Using PBEsol in VASP 6.6.1, we calculated the band gap and elastic constant C33 of 10 crystals that contain barium, and the results are collected in the table below. Mean atomic masses come straight from the formulae rather than from the calculations.

| crystal | band gap (eV) | C33 (GPa) | mean atomic mass (u) |
|---|---|---|---|
| Ba2ZrO4 (I4/mmm) | 3.0 | 203.2 | 61.4 |
| Ba4Bi2O (I4/mmm) | 0.4 | 60.1 | 140.5 |
| BaTe2S (P-42_1m) | 0.0 | 45.6 | 106.1 |
| Ba2ZrNbO6 (P4/mmm) | 0.0 | 331.5 | 55.5 |
| Ba2AuPtAs2 (P-6m2) | 0.0 | 86.4 | 136.1 |
| BaPb2P2 (P-3m1) | 0.0 | 46.2 | 122.7 |
| Ba2TiO4 (I4/mmm) | 1.8 | 185.3 | 55.2 |
| Ba2HfO4 (I4/mmm) | 3.3 | 206.5 | 73.9 |
| Ba2TaVO6 (P4/mmm) | 0.0 | 281.4 | 60.3 |
| BaBe2As2 (I4/mmm) | 0.0 | 104.3 | 61.0 |

The elastic constant C33 spans the range from 45.6 GPa for BaTe2S to 331.5 GPa for Ba2ZrNbO6. The mean atomic mass and the elastic constant C33 pull in opposite directions for most of these crystals, a higher mean atomic mass generally coming with a lower elastic constant C33. One pair that breaks the pattern is Ba4Bi2O and BaTe2S. Although Ba4Bi2O has a higher mean atomic mass (140.5 u, compared with 106.1 u for BaTe2S), its elastic constant C33 is higher (60.1 GPa, compared with 45.6 GPa). The same thing happens with Ba2HfO4 and Ba2TiO4, whose mean atomic masses are 73.9 u and 55.2 u respectively. Despite the higher mean atomic mass, Ba2HfO4 ends up with an elastic constant C33 of 206.5 GPa, which is higher than the 185.3 GPa of Ba2TiO4. Although Ba2ZrNbO6 and Ba2TiO4 barely differ in mean atomic mass (55.5 u and 55.2 u), their elastic constant C33 is clearly different (331.5 GPa and 185.3 GPa).